**Table of volume per atom and density for crystals of three elements**

I calculated the volume per atom and density of 9 crystals of three elements with PBE, using VASP 6.6.1, and the values are collected in the table below. The column with the mean atomic mass is taken from the formula, not from the calculations.

| crystal | structure | volume per atom (Å³) | density (g/cm³) | mean atomic mass (u) |
|---|---|---|---|---|
| Tl2Te2S | P6/mmm | 43.18 | 5.4 | 139.20 |
| MgSnSb2 | P3m1 | 35.90 | 4.5 | 96.63 |
| GeSn3Se | R3m | 34.27 | 4.9 | 101.55 |
| Ga2Te2S | P4/mmm | 31.27 | 4.5 | 85.34 |
| ScAl3F | P-6m2 | 29.72 | 1.6 | 28.98 |
| Zn4Se3S | P-43m | 22.73 | 4.8 | 66.31 |
| CaGe2N3 | I4/mmm | 12.74 | 4.9 | 37.89 |
| Al6FeCo5 | P4/mmm | 11.62 | 6.1 | 42.70 |
| TiWN2 | P-3m1 | 9.97 | 10.8 | 64.93 |

The spread in volume per atom is set by Tl2Te2S, at 43.18 Å³, and TiWN2, at 9.97 Å³. As far as I can see, volume per atom and mean atomic mass tend to rise together here. I'd point out ScAl3F and TiWN2 as a counterexample. ScAl3F has a volume per atom of 29.72 Å³ and TiWN2 one of 9.97 Å³, while their mean atomic masses are 28.98 u and 64.93 u, so the mean atomic mass of ScAl3F is lower.